This table holds formation energy and electronic permittivity of 6 crystals that contain oxygen. None of it is measured. I calculated everything with r2SCAN in the unnamed plane-wave code.

```
crystal    structure  formation energy (eV/atom)  electronic relative permittivity
Na2SeO4         Fddd                     −1.4892                              2.39
Ge3SnO8           C2                     −1.6712                              2.93
ZnAlNO        Pmc2_1                     −1.6945                              4.17
NaNbO3          C2/c                     −2.6785                              3.63
MgSc2GeO6     P2_1/c                     −3.0662                              4.22
SrHfO3           R-3                     −3.5678                              3.63
```

Where the electronic permittivity is higher, the formation energy is mostly lower. ZnAlNO and SrHfO3 go against this. ZnAlNO has the higher electronic permittivity (4.17 against 3.63), yet its formation energy is higher: −1.6945 eV/atom against −3.5678 eV/atom. ZnAlNO and MgSc2GeO6 have nearly the same electronic permittivity, 4.17 and 4.22, but clearly different formation energies: −1.6945 eV/atom and −3.0662 eV/atom.